# Crystals of space group P3m1: densities of states near the Fermi level

We calculated the densities of states near the Fermi level of 7 crystals of space group P3m1 with LDA+SOC, using VASP, and collected the results in the table below. All structures had been relaxed with PBE before these calculations. No calculation was needed for the mean atomic mass. It is fixed by each formula.

```
crystal,DOS within 0.2 eV of the Fermi level (states/eV per atom),mean atomic mass (u)
Al3PN2,0.12,23.32
Al3AsN2,0.18,30.65
Si2GeC,0.25,35.20
Al3SbN2,0.20,38.45
GeSn2C,0.23,80.52
GePb2C,0.38,124.76
Si2SnPb5,0.26,151.36
```

On the whole, the mean atomic mass and the density of states near the Fermi level rise together, though not in every case. Al3SbN2 and Si2GeC run the other way. The mean atomic mass of Al3SbN2, at 38.45 u, is higher than the 35.20 u of Si2GeC, yet the density of states near the Fermi level of Al3SbN2 is lower, at 0.20 states/eV per atom against 0.25 states/eV per atom.